PET-OMat-S calculations in UPET supply the volume per atom, Poisson's ratio and Debye temperature for the 6 crystals of space group Pm-3m that contain antimony of this table.

```
crystal   volume per atom (Å³)  Poisson's ratio  elastic Debye temperature (K)
SbO                       17.0            0.348                          302.8
Al4SbAs3                  20.1            0.329                          300.9
MnNi2Sb                   14.4            0.398                          244.3
Sb                        29.6            0.205                          216.8
La4BiSb3                  35.6            0.276                          196.3
La4Bi3Sb                  36.5            0.287                          177.7
```

- At 36.5 Å³, the volume per atom of La4Bi3Sb is the largest in the table. That of MnNi2Sb, at 14.4 Å³, is the smallest.
- A larger volume per atom mostly goes with a lower Debye temperature.
- SbO runs against this: its volume per atom is larger than that of MnNi2Sb (17.0 Å³ against 14.4 Å³), yet its Debye temperature is higher (302.8 K against 244.3 K).